Below are transverse speed of sound, volume per atom and longitudinal speed of sound for 8 crystals of four elements. Every value comes from PET-OMat-S calculations done in UPET.

```json
[
  {"crystal": "Cs2Pb2BrCl5 (Cmmm)", "transverse speed of sound (km/s)": 1.368, "volume per atom (Å³)": 38.71, "longitudinal speed of sound (km/s)": 2.761},
  {"crystal": "Rb2Ge2I3Cl3 (Pmmm)", "transverse speed of sound (km/s)": 1.693, "volume per atom (Å³)": 36.32, "longitudinal speed of sound (km/s)": 3.101},
  {"crystal": "Cd3TeSeS (P3m1)", "transverse speed of sound (km/s)": 1.671, "volume per atom (Å³)": 30.65, "longitudinal speed of sound (km/s)": 3.446},
  {"crystal": "Mg4ZnTe3S2 (R3m)", "transverse speed of sound (km/s)": 2.108, "volume per atom (Å³)": 28.69, "longitudinal speed of sound (km/s)": 4.205},
  {"crystal": "MgCdCuO3 (Cmcm)", "transverse speed of sound (km/s)": 2.540, "volume per atom (Å³)": 12.66, "longitudinal speed of sound (km/s)": 5.329},
  {"crystal": "MnFeCoNi5 (Pmm2)", "transverse speed of sound (km/s)": 3.224, "volume per atom (Å³)": 11.13, "longitudinal speed of sound (km/s)": 5.830},
  {"crystal": "HfTaCrN3 (P3m1)", "transverse speed of sound (km/s)": 3.148, "volume per atom (Å³)": 10.32, "longitudinal speed of sound (km/s)": 5.905},
  {"crystal": "ZrNb2MoO8 (Pmm2)", "transverse speed of sound (km/s)": 4.167, "volume per atom (Å³)": 10.84, "longitudinal speed of sound (km/s)": 7.184}
]
```

Range of transverse speed of sound: from 1.368 km/s for Cs2Pb2BrCl5 up to 4.167 km/s for ZrNb2MoO8. There is a general tendency for a higher longitudinal speed of sound to come with a higher transverse speed of sound. Compared with Rb2Ge2I3Cl3, Cd3TeSeS has a higher longitudinal speed of sound, 3.446 km/s against 3.101 km/s, and nevertheless a lower transverse speed of sound, 1.671 km/s against 1.693 km/s. Whether every crystal listed here can actually be made is not settled by calculations like these, and some are known only on paper.